The table lists the maximum shift of a host atom, outward shift of the neighbours and defect formation energy of 14 point defects in crystals that contain molybdenum, calculated with PET-OMat-S in UPET 0.3.1.

| crystal | crystal structure | defect | max. shift of a host atom (Å) | mean outward shift of neighbours (Å) | defect formation energy (eV) |
|---|---|---|---|---|---|
| Hf2MoSiC4 | P3m1 | Si-on-Mo antisite, cell of 32 atoms | 0.125 | −0.09 | −0.030 |
| MoB4 | Immm | Mo vacancy, cell of 39 atoms | 0.089 | −0.06 | 3.343 |
| Pd4Mo | R-3m | Pd vacancy (next to 12 Pd), cell of 34 atoms | 0.044 | −0.03 | 1.312 |
| Nb3MoN4 | P-6m2 | N vacancy (next to 6 Nb), cell of 31 atoms | 0.044 | −0.03 | 1.903 |
| WMo3N4 | P-3m1 | N vacancy (next to 3 Mo and 3 W), cell of 31 atoms | 0.061 | −0.02 | 1.037 |
| TiMoN2 | P-6m2 | Mo-on-Ti antisite, cell of 36 atoms | 0.026 | −0.01 | 2.076 |
| ZrMo2 | I4_1/amd | Zr vacancy, −0.8% biaxial strain in the (001) plane, cell of 23 atoms | 0.041 | −0.01 | 4.253 |
| WMo2S6 | – | Mo-on-W antisite, sheet, cell of 36 atoms | 0.005 | 0.00 | −0.203 |
| PtMo3 | Pm-3n | Pt-on-Mo antisite, cell of 32 atoms | 0.066 | 0.01 | −0.140 |
| W2Mo3C5 | P-6m2 | C vacancy (site 1 of 3), cell of 39 atoms | 0.027 | 0.01 | 2.460 |
| NbMoCN | P3m1 | Nb-on-Mo antisite, cell of 36 atoms | 0.044 | 0.03 | −0.654 |
| Ti4AlMo2Sn | R-3m | Sn-on-Mo antisite, cell of 32 atoms | 0.108 | 0.05 | 0.274 |
| ZrHf2MoPb2 | Immm | Pb-on-Hf antisite, cell of 36 atoms | 0.147 | 0.08 | 1.422 |
| NiMoP2 | P6_3/mmc | Mo-on-P antisite, cell of 32 atoms | 0.274 | 0.15 | 3.347 |

The largest maximum shift of a host atom is found for the Mo-on-P antisite in NiMoP2, the smallest maximum shift of a host atom for the Mo-on-W antisite in WMo2S6. Within this table, outward shift of the neighbours does not follow maximum shift of a host atom in any evident way. For the subset of 3 crystals that contain tungsten, the mean maximum shift of a host atom is 0.031 Å. For the remaining crystals it is 0.092 Å.

The defects considered carry no charge, and the elemental phases serve as the source and sink of exchanged atoms.